Listed are 8 point defects in crystals that contain nitrogen together with their gap between filled and empty levels and maximum atomic spin moment. The numbers come from calculations with PBE, run in SIESTA. The crystal structures were relaxed beforehand with r2SCAN, a different method from the one used for the values here.

| crystal | crystal structure | defect | gap between filled and empty levels (eV) | max. spin moment of an atom (μB) |
|---|---|---|---|---|
| Si3N4 | I-43d | B-doped, cell of 28 atoms | 0.00 | 0.1 |
| Al5InN6 | Cm | C-doped, cell of 36 atoms | 0.12 | 0.4 |
| CaCN2 | R-3m | C vacancy, cell of 51 atoms | 1.17 | 0.7 |
| AlN | wurtzite | N vacancy, cell of 35 atoms | 0.00 | 0.3 |
| Al3InN4 | P-43m | Fe-doped, cell of 32 atoms | 1.30 | 3.8 |
| SiGe5N8 | I-4 | Ge vacancy (site 2 of 2), cell of 27 atoms | 0.03 | 0.6 |
| HfGe5N8 | I-4 | Al-doped, cell of 28 atoms | 0.00 | 0.1 |
| Ga3AlN4 | P3m1 | Al vacancy, cell of 31 atoms | 0.17 | 0.8 |

There is a general tendency for a larger gap between filled and empty levels to go with a larger maximum atomic spin moment. Do not expect it to hold for every pair. C-doped Al5InN6 runs against this trend. Its gap between filled and empty levels is larger than that of the Ge vacancy in SiGe5N8 (0.12 eV against 0.03 eV), yet its maximum atomic spin moment is smaller (0.4 μB against 0.6 μB).